# Data on band gap, mean nearest-neighbour distance and density for crystals of space group P2 that contain oxygen

For 11 crystals of space group P2 that contain oxygen, the band gap, mean nearest-neighbour distance and density were calculated with PBEsol using VASP 6.6.1 and are given below.

```
crystal    band gap (eV)  mean nearest-neighbour distance (Å)  density (g/cm³)
Lu2TaNbO8            3.5                                 1.97             8.87
ScCuW2O8             0.9                                 1.90             7.40
NaInW2O8             3.0                                 1.91             7.19
TaNbAl2O8            3.3                                 1.90             6.28
AuPTe2O8             0.4                                 1.79             5.49
Li6BiSbO8            2.0                                 2.03             5.27
Na6BiSbO8            1.3                                 2.14             4.86
HfGePbO6             2.1                                 1.84             4.68
K6BiSbO8             1.2                                 2.26             4.30
KNa5Sb2O8            2.2                                 2.14             4.21
ZrSiPbO6             2.2                                 1.78             3.72
```

The density and the band gap show no clear relation in this table. The density spans from 3.72 g/cm³ for ZrSiPbO6 to 8.87 g/cm³ for Lu2TaNbO8.